We calculated the density, elastic constant C12 and elastic constant C11 of 9 crystals of three elements with MACE-MPA-0, using MACE, and the results are collected in the table. The mean atomic mass comes straight from the formula and is not an outcome of the calculations.

| crystal | mean atomic mass (u) | density (g/cm³) | C12 (GPa) | C11 (GPa) |
|---|---|---|---|---|
| AlNiCu2 (F-43m) | 53 | 7.34 | 142 | 147 |
| YZr2Ti (P3m1) | 80 | 5.61 | 61 | 105 |
| AlGaW6 (Pm-3) | 150 | 16.02 | 163 | 542 |
| YGaN2 (R-3m) | 47 | 6.36 | 135 | 244 |
| HfHgO3 (R32) | 85 | 9.17 | 87 | 153 |
| ZrSiC2 (P6_3mc) | 36 | 4.40 | 120 | 203 |
| Co2Cu2Ru (I4/mmm) | 69 | 9.54 | 138 | 288 |
| NiMo6Se8 (R-3) | 84 | 6.91 | 17 | 47 |
| HfNbO4 (P-4m2) | 56 | 8.39 | 249 | 355 |

As a rule, though not a strict one, the crystals with a higher elastic constant C12 are also those with a higher elastic constant C11. One exception is AlNiCu2 compared with YGaN2. Although the elastic constant C12 of AlNiCu2 is higher, at 142 GPa against 135 GPa, its elastic constant C11 of 147 GPa is lower than the 244 GPa of YGaN2. The highest elastic constant C11 in the table belongs to AlGaW6, at 542 GPa, and the lowest to NiMo6Se8, at 47 GPa.